The table lists 8 crystals of space group I-4 that contain oxygen together with their band gap and density, calculated with PBE in VASP.

<table>
<tr><th>crystal</th><th>band gap (eV)</th><th>density (g/cm³)</th></tr>
<tr><td>LiMnAsO4</td><td>1.33</td><td>3.4</td></tr>
<tr><td>Sc2CdO4</td><td>2.75</td><td>3.6</td></tr>
<tr><td>ZrSi2GeO8</td><td>2.23</td><td>4.9</td></tr>
<tr><td>SrCaWMoO8</td><td>3.68</td><td>5.1</td></tr>
<tr><td>CaTiSnPbO6</td><td>2.47</td><td>6.7</td></tr>
<tr><td>CaHfTiPbO6</td><td>2.59</td><td>7.4</td></tr>
<tr><td>LuTaSi2O8</td><td>3.40</td><td>7.5</td></tr>
<tr><td>ScHf2TaO8</td><td>3.69</td><td>8.8</td></tr>
</table>

The band gap and the density tend to rise together across the table. Of Sc2CdO4 and CaTiSnPbO6, it is Sc2CdO4 that has the larger band gap (2.75 eV, against 2.47 eV for CaTiSnPbO6). Its density, however, is lower: 3.6 g/cm³ against 6.7 g/cm³. With respect to the density, the extremes are ScHf2TaO8 at 8.8 g/cm³ and LiMnAsO4 at 3.4 g/cm³. For SrCaWMoO8 and ScHf2TaO8, nearly equal values of band gap (3.68 eV, 3.69 eV) are accompanied by clearly different values of density (5.1 g/cm³, 8.8 g/cm³).

Measured band gaps are usually larger than those calculated with PBE. Volumes calculated with PBE are generally a little larger than measured ones, so that the densities come out slightly low. The calculations do not show which of these crystals can actually be prepared. Some have been described only theoretically.